Calculations with PET-OMAD-S in UPET were performed for 10 crystals of three elements, and the resulting heat capacity at 300 K, mean nearest-neighbour distance and elastic constant C11 are collected in the table below.

```
crystal                isobaric heat capacity at 300 K (J/(K·mol of atoms))  mean nearest-neighbour distance (Å)  C11 (GPa)
LiHgP (half-Heusler)                                                   23.9                               2.6230      92.57
TaRuW2 (F-43m)                                                         24.2                               2.7255     392.72
PtIrSi (half-Heusler)                                                  22.8                               2.4307     444.17
HfAlPd2 (Heusler)                                                      24.6                               2.7508     186.01
SrIn2H2 (P-3m1)                                                        19.3                               2.0797      90.07
Al2HgS4 (I-4)                                                          21.8                               2.3024      59.17
SrZn2P2 (P-3m1)                                                        23.4                               2.5502     140.75
HfInAg2 (Heusler)                                                      25.2                               2.8889     119.75
NbFeSb (half-Heusler)                                                  23.4                               2.5514     289.65
Ga4AsP3 (P-4m2)                                                        22.4                               2.3702     140.44
```

The mean nearest-neighbour distance ranges from 2.0797 Å for SrIn2H2 to 2.8889 Å for HfInAg2. For most entries, a higher heat capacity at 300 K is accompanied by a larger mean nearest-neighbour distance.